Here are the Fermi velocity and density of states near the Fermi level of 10 crystals of two elements, as obtained from PW91 calculations with GPAW. These runs start from structures that had already been relaxed with PBEsol. The mean atomic mass follows from the formula alone and was not computed.

| crystal | structure | mean Fermi velocity (×10⁵ m/s) | mean atomic mass (u) | DOS within 0.2 eV of the Fermi level (states/eV per atom) |
|---|---|---|---|---|
| HfTi | CsCl type | 3.048 | 113 | 2.14 |
| AlFe | CsCl type | 3.232 | 41 | 1.07 |
| TaCo3 | Cu3Au type | 2.646 | 89 | 0.90 |
| FePd3 | Cu3Au type | 3.053 | 94 | 0.87 |
| MnW | Cmmm | 4.574 | 119 | 0.87 |
| CoGe | zinc blende | 5.084 | 66 | 0.61 |
| WMo | Cmme | 7.340 | 140 | 0.56 |
| PtSn | NiAs type | 9.642 | 157 | 0.37 |
| CoSi2 | fluorite | 7.540 | 38 | 0.34 |
| CdAu | Pmma | 12.121 | 155 | 0.29 |

The Fermi velocity ranges from 2.646 ×10⁵ m/s for TaCo3 up to 12.121 ×10⁵ m/s for CdAu. There is a tendency for the Fermi velocity to be lower where the density of states near the Fermi level is higher. Compare HfTi with TaCo3: at 2.14 states/eV per atom against 0.90 states/eV per atom, the density of states near the Fermi level of HfTi is higher, while its Fermi velocity of 3.048 ×10⁵ m/s is higher than the 2.646 ×10⁵ m/s of TaCo3.